Table of surface energy, mean nearest-neighbour distance and band gap for films that contain tellurium

We calculated the surface energy, mean nearest-neighbour distance and band gap of 8 films that contain tellurium with PBE in GPAW, and the table summarizes the results.

| crystal | crystal structure | film | surface energy (J/m²) | mean nearest-neighbour distance (Å) | band gap (eV) |
|---|---|---|---|---|---|
| NiPdTe4(010) | C2/m | 6.0 Å | 0.51 | 2.551 | 0.00 |
| ZrSnTe(100) | P4/nmm | 8.2 Å | 0.83 | 2.942 | 0.00 |
| PtTeSe(11-20) | P3m1 | 7.9 Å | 0.77 | 2.539 | 0.00 |
| HgTe(110) | zinc blende | 11.7 Å | 0.12 | 2.829 | 0.41 |
| GeTe(11-20) | R3m | 8.4 Å | 0.21 | 2.807 | 0.69 |
| Ge2SnTe2Se(010) | Cm | 8.5 Å | 0.15 | 2.742 | 0.75 |
| GaCuTeSe(010) | Cc | 8.3 Å | 0.29 | 2.451 | 1.01 |
| ZnCdTe2(11-20) | R3m | 4.5 Å | 0.16 | 2.645 | 2.10 |

Sorting the table by mean nearest-neighbour distance does not bring the band gap into any recognizable order. Of all the crystals listed, ZrSnTe(100) has the largest mean nearest-neighbour distance, at 2.942 Å. The smallest value belongs to GaCuTeSe(010), at 2.451 Å.